# Calculated Debye temperature, maximum zone-centre phonon frequency without LO shift, density and elastic constant C44 across crystals that contain indium

For 10 crystals that contain indium, the table reports Debye temperature, maximum zone-centre phonon frequency without LO shift, density and elastic constant C44. All entries come from PET-MAD-S 1.6 calculations run in UPET 0.3.1.

| crystal | elastic Debye temperature (K) | max. phonon at Γ, no LO shift (cm⁻¹) | density (g/cm³) | C44 (GPa) |
|---|---|---|---|---|
| InSi2SbO8 (I-4m2) | 641.39 | 1023 | 5.4 | 97.2 |
| InBP2 (P3m1) | 423.18 | 708 | 4.3 | 43.1 |
| InBSbP (R3m) | 355.51 | 687 | 5.3 | 40.9 |
| Y2Sc2InN5 (I4/mmm) | 644.59 | 634 | 5.8 | 124.2 |
| CaIn2O4 (spinel) | 378.37 | 601 | 5.6 | 60.8 |
| Sc2InN3 (I4/mmm) | 688.57 | 581 | 5.8 | 141.1 |
| InN (zinc blende) | 372.10 | 458 | 6.9 | 83.2 |
| Ga2InAsP2 (P3m1) | 332.67 | 356 | 4.7 | 34.2 |
| In4Sb3P (P-4m2) | 212.40 | 274 | 5.5 | 30.4 |
| GaInBi2 (R-3m) | 148.40 | 104 | 8.8 | 29.1 |

Sorting by Debye temperature shows a tendency: the higher the Debye temperature, the higher the elastic constant C44, with some departures. Consider InBP2 and InN. Although the Debye temperature of InBP2 is higher (423.18 K against 372.10 K), its elastic constant C44 is lower: 43.1 GPa against 83.2 GPa. Sc2InN3 has the highest elastic constant C44 in the table, at 141.1 GPa, and GaInBi2 the lowest, at 29.1 GPa. Mean elastic constant C44: 116.2 GPa for the 3 crystals that contain nitrogen, 48.0 GPa for the others.